# Computed surface energy and mean nearest-neighbour distance of films with (100) faces

For 10 films with (100) faces we calculated the surface energy and mean nearest-neighbour distance with PBEsol in VASP, and the results are gathered in the table below.

| crystal | crystal structure | film | surface energy (J/m²) | mean nearest-neighbour distance (Å) |
|---|---|---|---|---|
| Te(100) | Cmmm | 11.3 Å | 0.34 | 3.076 |
| SnSb(100) | Pmna | 12.0 Å | 0.40 | 2.976 |
| Te2Se(100) | C2 | 18.0 Å | 0.23 | 2.668 |
| AlGaInSb3(100) | Imm2 | 4.4 Å | 0.46 | 2.652 |
| LiMnAs(100) | P4/nmm | 3.8 Å | 0.89 | 2.391 |
| FeCo(100) | Cmmm | 7.0 Å | 2.89 | 2.361 |
| CoRuSi2(100) | P2_1 | 13.7 Å | 2.69 | 2.309 |
| Zr2N(100) | rutile | 10.7 Å | 2.60 | 2.224 |
| CoCuO4(100) | Cmmm | 9.1 Å | 0.96 | 1.820 |
| GaB2N3(100) | Imm2 | 6.8 Å | 1.81 | 1.581 |

Looking at the mean nearest-neighbour distance, the values span from 1.581 Å for GaB2N3(100) to 3.076 Å for Te(100). The surface energy and the mean nearest-neighbour distance broadly move in opposite directions here, with a higher surface energy typically paired with a smaller mean nearest-neighbour distance. One exception to this is FeCo(100), which has a higher surface energy than CoCuO4(100) (2.89 J/m² against 0.96 J/m²), yet its mean nearest-neighbour distance of 2.361 Å is larger than the 1.820 Å of CoCuO4(100).